## Distance to the site's neighbours and substitution energy, calculated for phosphorus-doped crystals

This table holds calculated distance to the site's neighbours and substitution energy for 12 phosphorus-doped crystals. The method was MACE-MPA-0+D3(BJ), and the program was MACE.

| crystal | crystal structure | defect | mean distance to neighbours (Å) | substitution energy (eV) |
|---|---|---|---|---|
| Sb4Te5Se | P2/m | P-doped, cell of 40 atoms | 2.9092 | 1.3 |
| MoTeS | P-3m1 | P-doped, −0.8% biaxial strain in the (0001) plane, cell of 24 atoms | 2.4015 | 1.2 |
| Zr2Hf3SeS9 | Cm | P-doped, cell of 30 atoms | 2.5367 | 2.3 |
| W2Mo2SeS7 | P3m1 | P-doped, cell of 48 atoms | 2.4108 | 1.5 |
| SiC | zinc blende | P-doped, cell of 54 atoms | 1.8219 | 1.2 |
| Al2TeSe | – | P-doped, sheet, cell of 36 atoms | 2.3512 | 1.1 |
| Sb2TeSe | P3m1 | P-doped, cell of 36 atoms | 2.6323 | 0.7 |
| Ti4Bi2O11 | C2/m | P-doped, cell of 34 atoms | 2.1483 | 6.8 |
| Na2PdC2 | P-3m1 | P-doped, cell of 30 atoms | 1.5795 | 0.4 |
| BeO | wurtzite | P-doped, cell of 72 atoms | 1.9442 | 10.4 |
| Hg2TeS | P-4m2 | P-doped, −0.5% biaxial strain in the (001) plane, cell of 32 atoms | 2.4578 | 1.0 |
| MgO | I4/mmm | P-doped, +0.8% biaxial strain in the (001) plane, cell of 54 atoms | 2.2631 | 8.6 |

At the ends of the substitution energy range stand P-doped Na2PdC2, with 0.4 eV, and P-doped BeO, with 10.4 eV. Across these crystals, distance to the site's neighbours and substitution energy appear unrelated. The 3 crystals that contain oxygen have a mean substitution energy of 8.6 eV, the others one of 1.2 eV. The defects are neutral, and their energies are for atoms exchanged with the pure elements.